# Data set on crystals that contain chlorine, with maximum zone-centre phonon frequency without LO shift and minimum direct gap

This entry records maximum zone-centre phonon frequency without LO shift and minimum direct gap of 11 crystals that contain chlorine. The values were calculated with PBEsol, using VASP. Unlike the other columns, the mean atomic mass followed directly from the formula.

| crystal | max. phonon at Γ, no LO shift (cm⁻¹) | minimum direct gap (eV) | mean atomic mass (u) |
|---|---|---|---|
| KCl (CsCl type) | 113.92 | 5.17 | 37 |
| Na3BrCl2 (P-3m1) | 226.85 | 4.17 | 37 |
| CaCl2 (rutile) | 248.45 | 5.26 | 37 |
| Rb2AgBiCl6 (Fm-3m) | 281.92 | 2.67 | 70 |
| PbClF (P4/nmm) | 288.08 | 3.36 | 87 |
| Cs3Sb2Cl9 (P321) | 296.65 | 2.22 | 69 |
| Na2PdBr3Cl (Amm2) | 315.28 | 0.78 | 61 |
| Cs2AgAuCl6 (I4/mmm) | 322.98 | 0.57 | 78 |
| Cs2PtCl6 (Fm-3m) | 333.76 | 1.96 | 75 |
| Na2PtCl6 (Fm-3m) | 360.31 | 1.55 | 50 |
| NaSr2ClO6 (Fm-3m) | 694.60 | 1.12 | 33 |

A tendency showed between maximum zone-centre phonon frequency without LO shift and minimum direct gap: as one rose, the other mostly fell. The comparison of Cs2PtCl6 with Na2PdBr3Cl ran the other way. With 333.76 cm⁻¹ against 315.28 cm⁻¹, Cs2PtCl6 had the higher maximum zone-centre phonon frequency without LO shift, yet its minimum direct gap of 1.96 eV was larger than the 0.78 eV of Na2PdBr3Cl. In minimum direct gap, the table spanned 0.57 eV (Cs2AgAuCl6) to 5.26 eV (CaCl2).